**How crystals of space group Pm compare in Debye temperature, formation energy, Young's modulus and Poisson's ratio**

Calculations with SevenNet-l3i5 in SevenNet supply the Debye temperature, formation energy, Young's modulus and Poisson's ratio of 12 crystals of space group Pm, which the following table sets side by side.

| crystal | elastic Debye temperature (K) | formation energy (eV/atom) | Young's modulus (GPa) | Poisson's ratio |
|---|---|---|---|---|
| Zn2Hg2Se3S | 180.60 | −0.428 | 44.06 | 0.3537 |
| Cu2AgGe | 197.66 | 0.066 | 50.55 | 0.4152 |
| HfSi3Ge2C2 | 302.48 | −0.006 | 79.20 | 0.3871 |
| Mn3FeAs4 | 349.18 | −0.299 | 128.49 | 0.3057 |
| Ni6Ru2Si3Ge | 349.85 | −0.461 | 128.83 | 0.3840 |
| CoNiPt2Si4 | 319.92 | −0.619 | 134.28 | 0.3704 |
| NiPd3Ru2Si3 | 330.87 | −0.559 | 137.85 | 0.3943 |
| TiIrRu2Si4 | 344.49 | −0.607 | 139.73 | 0.3795 |
| TiV3Pd4Si4 | 378.67 | −0.591 | 146.22 | 0.3624 |
| ZrV3Si2Ge2 | 405.05 | −0.387 | 147.48 | 0.3440 |
| Al2RhRu | 422.68 | −0.936 | 192.49 | 0.3374 |
| ZnAl6SnN8 | 704.38 | −1.052 | 242.73 | 0.2727 |

Where the Young's modulus is higher, the formation energy tends to be lower. The trend does not hold for ZrV3Si2Ge2 and CoNiPt2Si4. The Young's modulus of ZrV3Si2Ge2 (147.48 GPa) exceeds that of CoNiPt2Si4 (134.28 GPa), while the formation energy of ZrV3Si2Ge2 (−0.387 eV/atom) is higher than the −0.619 eV/atom of CoNiPt2Si4. The highest formation energy belongs to Cu2AgGe (0.066 eV/atom) and the lowest to ZnAl6SnN8 (−1.052 eV/atom).